Listed below are the minimum direct gaps of 9 crystals that contain zinc. The values were calculated with GPAW at the HSE06@PBE level. Prior to these calculations, all structures were relaxed with PBE. The mean atomic mass is not a calculated result but follows directly from the chemical formula.

\begin{tabular}{lrr}
\hline
crystal & mean atomic mass (u) & minimum direct gap (eV) \\
\hline
Mg2ZnO3 (P-6m2) & 27 & 4.0 \\
ZnCdSe2 (P3m1) & 84 & 1.5 \\
Na2ZnS2 (Ibam) & 35 & 3.4 \\
MgZnCl4 (I4\_1/amd) & 39 & 2.8 \\
ZnCdSn2O4 (Pm) & 60 & 1.6 \\
ZnO (zinc blende) & 41 & 2.3 \\
MgZnO2 (C2/m) & 30 & 4.0 \\
Zn6SeS5 (P3m1) & 53 & 2.5 \\
Zn3PbTe2Se2 (Pm) & 102 & 1.7 \\
\hline
\end{tabular}

As a general tendency, crystals whose minimum direct gap is larger have a lower mean atomic mass. An exception is provided by Zn6SeS5 and ZnO: Zn6SeS5 has the larger minimum direct gap (2.5 eV against 2.3 eV), yet its mean atomic mass is higher (53 u against 41 u). The mean minimum direct gap is 3.6 eV for the 3 members that contain magnesium and 2.2 eV for the remainder of the set.